**Mean nearest-neighbour distance and surface energy across films with (101) faces**

Below, 12 films with (101) faces are compared by their mean nearest-neighbour distance and surface energy. Every entry is a calculated result, obtained with MACE-MPA-0 in MACE 0.3.16.

| crystal | crystal structure | film | mean nearest-neighbour distance (Å) | surface energy (J/m²) |
|---|---|---|---|---|
| SrFe2As2(101) | I4/mmm | 3.8 Å | 2.54 | 1.092 |
| NiRuSi4(101) | P4/mmm | 6.3 Å | 2.33 | 1.121 |
| Zr2Au(101) | I4/mmm | 15.7 Å | 2.97 | 1.725 |
| BeO(101) | P4_2/mnm | 7.0 Å | 1.56 | 1.795 |
| Hf2Ge(101) | I4/mcm | 10.3 Å | 2.76 | 1.833 |
| ZnIr2B2(101) | I4/mmm | 8.6 Å | 2.16 | 1.873 |
| Nb2Ni(101) | I4/mcm | 11.4 Å | 2.57 | 2.232 |
| WSi2(101) | I4/mmm | 14.9 Å | 2.57 | 2.242 |
| FeNi(101) | P4/mmm | 8.1 Å | 2.48 | 2.259 |
| Ta2Be(101) | I4/mcm | 5.6 Å | 2.45 | 2.452 |
| NiMo2(101) | I4/mcm | 9.2 Å | 2.47 | 2.507 |
| Nb2WMo2(101) | I4/mmm | 12.6 Å | 2.70 | 2.946 |

No clear trend connects the surface energy with the mean nearest-neighbour distance here.